For 10 crystals of space group P6_222 that contain oxygen, mean nearest-neighbour distance and lattice parameter c were computed at the PET-OMat-S level using UPET and are summarized in the table. Unlike the other columns, the mean atomic mass follows from the chemical formula rather than from calculation.

\begin{tabular}{lrrr}
\hline
crystal & mean nearest-neighbour distance (Å) & mean atomic mass (u) & c (Å) \\
\hline
NdPO4 & 1.6985 & 39.87 & 6.400 \\
TiO2 & 1.8232 & 26.62 & 6.328 \\
CO2 & 1.3991 & 14.67 & 4.680 \\
GeO2 & 1.7501 & 34.88 & 5.947 \\
CePO4 & 1.7038 & 39.18 & 6.486 \\
SnO2 & 1.9502 & 50.24 & 6.611 \\
LaPO4 & 1.7073 & 38.98 & 6.502 \\
YPO4 & 1.6759 & 30.65 & 6.301 \\
SiO2 & 1.6226 & 20.03 & 5.597 \\
LuPO4 & 1.6627 & 44.99 & 6.245 \\
\hline
\end{tabular}

The lattice parameter c of SnO2, 6.611 Å, is the maximum of the set. The minimum, 4.680 Å, belongs to CO2. Crystals with a larger mean nearest-neighbour distance tend to have a larger lattice parameter c. For GeO2 and NdPO4 the trend does not hold: GeO2 has the larger mean nearest-neighbour distance (1.7501 Å, 1.6985 Å for NdPO4), and its lattice parameter c of 5.947 Å is smaller than the 6.400 Å of NdPO4.